## Minimum direct gaps of crystals that contain phosphorus, calculated values

For this sheet I ran WC calculations in GPAW on 15 crystals that contain phosphorus. The table gives the resulting minimum direct gaps. I took the crystal structures from earlier relaxations with PBEsol. The column of mean atomic mass needs no calculation, since the formula determines it.

| crystal | structure | minimum direct gap (eV) | mean atomic mass (u) |
|---|---|---|---|
| BPO4 | P3_121 | 7.4 | 17.63 |
| GaPO4 | P3_121 | 4.7 | 27.45 |
| InPO4 | P3_121 | 3.2 | 34.96 |
| Al2GaP3 | P3m1 | 2.0 | 36.10 |
| AlBPN | R3m | 1.6 | 20.69 |
| CaBe2P2 | P-3m1 | 1.4 | 24.01 |
| Al4AsP3 | Pm | 1.3 | 34.47 |
| Ga2InP3 | Imm2 | 1.2 | 57.86 |
| Al3In5AsP7 | Cm | 1.2 | 59.17 |
| AlGaInP3 | P3m1 | 1.1 | 50.74 |
| Ba2PCl | R-3m | 1.0 | 85.27 |
| GaIn2P3 | Imm2 | 0.8 | 65.38 |
| SrCd2P2 | P-3m1 | 0.7 | 74.88 |
| Al3SbP2 | P3m1 | 0.7 | 44.11 |
| Ga3SbAsP | Imm2 | 0.3 | 72.80 |

Crystals with a larger minimum direct gap mostly have a lower mean atomic mass. Not every pair follows this. For InPO4 the minimum direct gap is 3.2 eV and for CaBe2P2 it is 1.4 eV, so InPO4 has the larger minimum direct gap, yet the mean atomic mass of InPO4, 34.96 u, is higher than that of CaBe2P2, 24.01 u.